The table lists the minimum direct gap and volume per atom of 15 crystals that contain phosphorus, as calculated with PBEsol in CP2K. The mean atomic mass is derived from the chemical formula rather than from the calculations.

| crystal | minimum direct gap (eV) | volume per atom (Å³) | mean atomic mass (u) |
|---|---|---|---|
| Sr2InPO6 (Fm-3m) | 1.0 | 11.621 | 42 |
| SrBPF10 (P-62m) | 7.2 | 13.498 | 25 |
| AlPO4 (C222_1) | 5.5 | 14.811 | 20 |
| Al3B2P5 (R3m) | 1.2 | 17.026 | 26 |
| Mg3P2 (P-3m1) | 1.4 | 19.870 | 27 |
| SrZn2P2 (P-3m1) | 0.8 | 20.162 | 56 |
| Al3Ga2InP6 (Cm) | 1.6 | 21.382 | 43 |
| AlGa4As2P3 (R3m) | 0.9 | 21.496 | 55 |
| Ga4As3P (P-43m) | 0.5 | 22.347 | 67 |
| Al6GaAs6P (Imm2) | 1.3 | 23.068 | 51 |
| Ga2In3P5 (C2) | 0.9 | 23.468 | 64 |
| Ga2InAs2P (Imm2) | 0.3 | 23.864 | 73 |
| Sr3PCl3 (Pm-3m) | 1.4 | 30.484 | 57 |
| Sr2PI (R-3m) | 2.0 | 34.007 | 83 |
| K4HgP2 (R-3m) | 1.1 | 35.393 | 60 |

Crystals with a higher mean atomic mass mostly have a larger volume per atom as well. An exception is seen for Ga4As3P and Sr3PCl3: Ga4As3P has the higher mean atomic mass of the two (67 u against 57 u), yet its volume per atom is smaller (22.347 Å³ against 30.484 Å³). Values of volume per atom of 20.162 Å³ for SrZn2P2 and 30.484 Å³ for Sr3PCl3 are found, despite nearly equal values of mean atomic mass of 56 u and 57 u.